This report covers 10 crystals of three elements. Their electronic permittivity, minimum optical phonon frequency and minimum direct gap were obtained from LDA calculations carried out with VASP. Unlike the other columns, the mean atomic mass needs no calculation. It follows from the formula.

| crystal | electronic relative permittivity | min. optical phonon at Γ (cm⁻¹) | mean atomic mass (u) | minimum direct gap (eV) |
|---|---|---|---|---|
| PbZrO3 (P4mm) | 6.22 | −59.3 | 69.28 | 2.55 |
| CsCaH3 (cubic perovskite) | 3.84 | 117.3 | 35.20 | 2.65 |
| HfSiO4 (I4_1md) | 4.35 | −31.1 | 45.10 | 3.18 |
| GaPO4 (P3_121) | 2.78 | 48.9 | 27.45 | 4.79 |
| BaHI (P4/nmm) | 5.02 | 64.6 | 88.41 | 2.21 |
| Sr2CaF6 (P-3m1) | 2.34 | 84.2 | 36.59 | 7.03 |
| SrMgO2 (R-3m) | 3.82 | 162.9 | 35.98 | 3.74 |
| BPO4 (P3_121) | 2.85 | 88.8 | 17.63 | 7.36 |
| TiSnO4 (Cmmm) | 5.75 | −39.8 | 38.43 | 1.72 |
| CsICl2 (R-3m) | 3.89 | 53.7 | 82.68 | 2.39 |

Most crystals with a higher electronic permittivity show a smaller minimum direct gap, but this holds as a tendency rather than a rule. Compare PbZrO3 with BaHI. Although PbZrO3 has a higher electronic permittivity (6.22 versus 5.02), its minimum direct gap is larger (2.55 eV versus 2.21 eV). Negative values in the phonon frequency column are imaginary frequencies. Their presence shows that the structure, in the form given here, is not stable.